For 12 manganese-doped crystals, the distance to the site's neighbours and change in volume per atom were calculated with PBEsol using the unnamed plane-wave code, and the results are collected in the table below.

```
crystal   crystal structure                                                               defect  mean distance to neighbours (Å)  change in volume (%)
InAs               wurtzite                                           Mn-doped, cell of 36 atoms                            2.443                  −1.5
Ti2O3                  R-3c                                           Mn-doped, cell of 40 atoms                            2.093                   0.1
AlFeCo2             Heusler                                           Mn-doped, cell of 32 atoms                            2.436                  −0.1
Ta5W4Mo              P4/mmm                                           Mn-doped, cell of 40 atoms                            2.719                  −0.9
AgAuTe4                P2/c                                           Mn-doped, cell of 24 atoms                            2.643                  −5.6
InGaZnO4                R3m                                           Mn-doped, cell of 28 atoms                            2.028                   0.7
TiCo2           cubic Laves                                           Mn-doped, cell of 24 atoms                            2.292                   0.2
Cu2O               P4_2/nnm  Mn-doped, −1.5% biaxial strain in the (001) plane, cell of 24 atoms                            1.872                   0.7
TaCr2           cubic Laves                                           Mn-doped, cell of 24 atoms                            2.419                  −0.4
TiAlRu2             Heusler                                           Mn-doped, cell of 32 atoms                            2.565                  −0.8
CoNi3Si4                 Pm    Mn-doped, +2% biaxial strain in the (100) plane, cell of 32 atoms                            2.478                   0.2
Ga5Ni                I4/mcm                                           Mn-doped, cell of 24 atoms                            2.526                   0.2
```

As a rule, though not in every case, the distance to the site's neighbours is smaller where the change in volume per atom is larger. For Mn-doped Ga5Ni and Mn-doped TaCr2 the pattern is reversed: Mn-doped Ga5Ni has the larger change in volume per atom (0.2 % vs −0.4 %) but the larger distance to the site's neighbours (2.526 Å vs 2.419 Å). The largest distance to the site's neighbours in the table belongs to Mn-doped Ta5W4Mo, at 2.719 Å, and the smallest to Mn-doped Cu2O, at 1.872 Å. The mean distance to the site's neighbours is 1.998 Å among the 3 crystals that contain oxygen and 2.502 Å among the rest.